# Maximum gap near the Fermi level and distance to the site's neighbours for silicon-doped crystals: calculated values

The table below lists maximum gap near the Fermi level and distance to the site's neighbours for 13 silicon-doped crystals, all calculated with PBE in VASP.

```
crystal	crystal structure	defect	max. gap near the Fermi level (eV)	mean distance to neighbours (Å)
Al2O3	C2/m	Si-doped, cell of 30 atoms	4.127	1.69
HfO2	P4_2/nmc	Si-doped, −3% biaxial strain in the (001) plane, cell of 24 atoms	3.999	1.70
ZrHfO4	P-4m2	Si-doped, cell of 24 atoms	3.733	1.70
ZrHf2TiO8	I-4	Si-doped, cell of 48 atoms	3.341	1.69
GaN	zinc blende	Si-doped, cell of 32 atoms	1.596	1.80
AlGa3P4	P-4m2	Si-doped, cell of 32 atoms	1.276	2.41
Ba2TaBiO6	R-3	Si-doped, cell of 40 atoms	1.206	2.36
B2SbAs	P-4m2	Si-doped, cell of 32 atoms	0.898	2.06
Ga7Te10	R32	Si-doped, cell of 34 atoms	0.775	2.59
In2CdO4	spinel	Si-doped, cell of 28 atoms	0.723	1.87
Al3InSb2AsP	Pmm2	Si-doped, cell of 32 atoms	0.524	2.49
BaCd2P2	P-3m1	Si-doped, cell of 30 atoms	0.507	2.69
AlGa2As3	P3m1	Si-doped, cell of 24 atoms	0.309	2.44
```

As a rule, crystals with a larger maximum gap near the Fermi level here have a smaller distance to the site's neighbours, though not every pair follows it. Look at Si-doped AlGa3P4 and Si-doped In2CdO4 to see that the rule is not strict: Si-doped AlGa3P4 has a larger maximum gap near the Fermi level (1.276 eV against 0.723 eV), but a larger distance to the site's neighbours (2.41 Å against 1.87 Å).

Averaged over the 3 crystals that contain hafnium, the maximum gap near the Fermi level is 3.691 eV, compared with 1.194 eV for the rest. The maximum gap near the Fermi level runs from 0.309 eV for Si-doped AlGa2As3 up to 4.127 eV for Si-doped Al2O3.